### Table: density and mean nearest-neighbour distance of crystals that contain fluorine

We calculated density and mean nearest-neighbour distance for 7 crystals that contain fluorine. The method was PET-OMat-S and the program was UPET. The results are collected in the table below. The mean atomic mass follows from the formula alone. No calculation of the crystal is needed for it.

| crystal | structure | density (g/cm³) | mean atomic mass (u) | mean nearest-neighbour distance (Å) |
|---|---|---|---|---|
| BeF2 | P3_121 | 2.188 | 16 | 1.57 |
| CoF3 | R-3c | 3.855 | 29 | 1.93 |
| Mn3O2F4 | Pmn2_1 | 4.159 | 30 | 1.99 |
| HfTaF6 | Fm-3m | 5.298 | 59 | 2.04 |
| LuSbPNF2 | Pm | 5.716 | 63 | 2.15 |
| ZnIn2F4 | I4/mmm | 5.020 | 53 | 2.30 |
| K2AgSbF6 | Fm-3m | 3.579 | 42 | 2.43 |

- The density is highest for LuSbPNF2 (5.716 g/cm³) and lowest for BeF2 (2.188 g/cm³).
- Most crystals with a higher density also have a higher mean atomic mass. This is a tendency, not a strict rule.
- Not every pair fits. Compare CoF3 (density 3.855 g/cm³, mean atomic mass 29 u) with K2AgSbF6 (density 3.579 g/cm³, mean atomic mass 42 u). The density is higher for CoF3, and yet the mean atomic mass is lower.
- At first sight it is odd that K2AgSbF6 is less dense than CoF3, since its atoms are heavier. The volume per atom explains it. It is 19.57 Å³ for K2AgSbF6 and 12.48 Å³ for CoF3. Because density is mass over volume, this difference outweighs the larger mass.